# Crystals that contain iron: calculated minimum optical phonon frequency, volume per atom and longitudinal speed of sound

The table lists the minimum optical phonon frequency, volume per atom and longitudinal speed of sound of 13 crystals that contain iron, which we calculate with MACE-MPA-0 in MACE.

```
crystal      structure  min. optical phonon at Γ (cm⁻¹)  volume per atom (Å³)  longitudinal speed of sound (km/s)
Fe7NiPt8          Cmmm                               57                  14.0                                 4.6
FeNi2Pt2          R-3m                               45                  13.4                                 4.7
MnFe3Ni5Pt3       Pmmm                               75                  12.8                                 5.2
Fe5Cu3          I4/mmm                              115                  12.0                                 5.4
Fe3Co4Pd5         Pmmm                               83                  13.4                                 5.4
FeCo2Ni           Cmmm                               87                  11.2                                 5.5
Fe2CoNi4Pt        Pmm2                              115                  11.9                                 5.7
Fe2SbAsS2           Pc                              109                  15.5                                 6.1
Fe4Co3Ni          Cmmm                              120                  11.7                                 6.2
TaFeO4          P2_1/c                               67                  11.5                                 6.6
Fe2Co21B6        Fm-3m                              113                   9.8                                 6.7
MnFe2CoB2         Fmm2                               84                   8.8                                 6.9
FeCo3B4             Cm                              121                   7.8                                 7.6
```

As a tendency, the table pairs a larger volume per atom with a lower longitudinal speed of sound. The tendency does not hold for Fe2SbAsS2 and MnFe3Ni5Pt3. Although Fe2SbAsS2 has the larger volume per atom of the two, 15.5 Å³ against 12.8 Å³, its longitudinal speed of sound of 6.1 km/s is higher than the 5.2 km/s of MnFe3Ni5Pt3. Fe7NiPt8 gives the lowest longitudinal speed of sound we find in this table, 4.6 km/s, while FeCo3B4 gives the highest longitudinal speed of sound, 7.6 km/s.